### Properties of films with (100) faces: electron affinity, band gap and ionisation energy

This table gives calculated electron affinity, band gap and ionisation energy for 9 films with (100) faces. The calculations used PBEsol and were run in SIESTA. The crystal structures were relaxed beforehand with HSE06.

\begin{tabular}{lrrrrr}
\hline
crystal & crystal structure & film & electron affinity (eV) & band gap (eV) & ionisation energy (eV) \\
\hline
Zn3Hg2Se5(100) & Imm2 & 4.1 Å & 3.627 & 2.143 & 5.77 \\
GaAg2BS4(100) & I-4 & 8.2 Å & 3.888 & 1.729 & 5.62 \\
CdAg2SiTe4(100) & I-42m & 6.3 Å & 3.449 & 1.640 & 5.09 \\
InAg2BS4(100) & I-4 & 11.1 Å & 3.625 & 1.332 & 4.96 \\
Ag2SiSe3(100) & Cmc2\_1 & 12.0 Å & 4.084 & 1.240 & 5.32 \\
BaY2NiO5(100) & Immm & 3.7 Å & 2.333 & 1.118 & 3.45 \\
MgSn2Pb2Se5(100) & Imm2 & 8.3 Å & 3.341 & 1.060 & 4.40 \\
LaZnPO(100) & P4/nmm & 10.0 Å & 2.708 & 1.054 & 3.76 \\
Sr2MgSb2(100) & Cmc2\_1 & 7.1 Å & 3.080 & 0.287 & 3.37 \\
\hline
\end{tabular}

In most cases, a crystal with a larger band gap than another also has the higher ionisation energy of the two. Against this tendency, the ionisation energy of CdAg2SiTe4(100) is lower than that of Ag2SiSe3(100), 5.09 eV as opposed to 5.32 eV, even though CdAg2SiTe4(100) has the larger band gap of the two (1.640 eV as opposed to 1.240 eV).